The outward shift of the neighbours, maximum shift of a host atom and defect formation energy of cadmium vacancies in crystals that contain sulfur

For 10 cadmium vacancies in crystals that contain sulfur, the table gives the outward shift of the neighbours, maximum shift of a host atom and defect formation energy. These are calculated values, obtained with PET-OMat-S in UPET 0.3.1.

```
crystal     crystal structure                                                                  defect  mean outward shift of neighbours (Å)  max. shift of a host atom (Å)  defect formation energy (eV)
CdHgTeS                  P3m1  Cd vacancy, +0.8% biaxial strain in the (0001) plane, cell of 35 atoms                                -0.355                          0.409                         1.887
ZnCd2Hg2S5                 Cm                              Cd vacancy (site 1 of 2), cell of 49 atoms                                -0.151                          0.265                         3.045
CdZnS2                    R3m                                            Cd vacancy, cell of 27 atoms                                -0.169                          0.247                         3.697
Cd3TeSeS                 Imm2                     Cd vacancy (next to 2 S and 2 Se), cell of 29 atoms                                -0.110                          0.225                         3.021
Cd2SeS                   P3m1                     Cd vacancy (next to 3 S and 1 Se), cell of 35 atoms                                -0.098                          0.189                         3.287
Cd5HgSeS5                P31m                              Cd vacancy (next to 4 S), cell of 35 atoms                                -0.102                          0.183                         3.519
ZnCdSeS                   R3m                                            Cd vacancy, cell of 27 atoms                                -0.124                          0.172                         3.711
Cd3HgSeS3                P3m1                              Cd vacancy (site 1 of 3), cell of 31 atoms                                -0.020                          0.154                         3.650
Zn2Cd3TeS4              I-4m2                              Cd vacancy (next to 4 S), cell of 29 atoms                                -0.062                          0.154                         3.277
MgCd2S3                  P3m1                              Cd vacancy (site 1 of 2), cell of 23 atoms                                -0.023                          0.128                         4.042
```

Of all the crystals listed, the Cd vacancy in Cd3HgSeS3 has the largest outward shift of the neighbours (-0.020 Å) and the Cd vacancy in CdHgTeS the smallest (-0.355 Å). As a rule, the outward shift of the neighbours is smaller where the maximum shift of a host atom is larger, with some exceptions. The trend does not hold for the Cd vacancy in Cd2SeS and the Cd vacancy in ZnCdSeS. With 0.189 Å against 0.172 Å, the Cd vacancy in Cd2SeS has the larger maximum shift of a host atom, and still its outward shift of the neighbours, at -0.098 Å, is larger than that of the Cd vacancy in ZnCdSeS, at -0.124 Å. The defects are neutral, and their energies are for atoms exchanged with the pure elements.